### Mean nearest-neighbour distance, electron mean free path at 300 K and density of states near the Fermi level of crystals that contain ruthenium

Calculated data: mean nearest-neighbour distance, electron mean free path at 300 K and density of states near the Fermi level of 12 crystals that contain ruthenium. Method: PBEsol. Program: unnamed code.

| crystal | structure | mean nearest-neighbour distance (Å) | electron mean free path at 300 K (nm) | DOS within 0.2 eV of the Fermi level (states/eV per atom) |
|---|---|---|---|---|
| V7Ru | Im-3m | 2.56 | 2.2 | 1.4 |
| Ta2AgRu | I4/mmm | 2.82 | 4.0 | 0.7 |
| TiAlRu2 | Heusler | 2.61 | 4.1 | 0.9 |
| Ru3Mo | P6_3/mmc | 2.66 | 4.2 | 1.0 |
| Pt3Ru | P4/mmm | 2.69 | 6.5 | 1.3 |
| IrRu | P4/nmm | 2.67 | 6.5 | 0.9 |
| Ta2CuRu | P4mm | 2.64 | 7.1 | 0.5 |
| RuW2MoC4 | Pmm2 | 2.16 | 7.2 | 0.4 |
| RhRu5 | P-6m2 | 2.62 | 7.3 | 0.9 |
| Ta3Ru | Cmcm | 2.76 | 11.5 | 0.5 |
| K2ZrRuO6 | Fm-3m | 2.10 | 13.0 | 0.5 |
| TaAl2Ru3 | P4/mmm | 2.62 | 17.0 | 0.4 |

Electron mean free path at 300 K ranges from 2.2 nm for V7Ru to 17.0 nm for TaAl2Ru3. A longer electron mean free path at 300 K mostly goes with a lower density of states near the Fermi level in this table. Compare Pt3Ru with Ta2AgRu. Pt3Ru has the longer electron mean free path at 300 K (6.5 nm against 4.0 nm), but its density of states near the Fermi level is higher (1.3 states/eV per atom against 0.7 states/eV per atom). A further case runs against the trend. K2ZrRuO6 has a longer electron mean free path at 300 K than RuW2MoC4 (13.0 nm and 7.2 nm). Even so, the density of states near the Fermi level of K2ZrRuO6 is higher than that of RuW2MoC4 (0.5 states/eV per atom and 0.4 states/eV per atom). For RuW2MoC4 and RhRu5, the electron mean free path at 300 K is close (7.2 nm, 7.3 nm). The density of states near the Fermi level is 0.4 states/eV per atom for RuW2MoC4 and 0.9 states/eV per atom for RhRu5.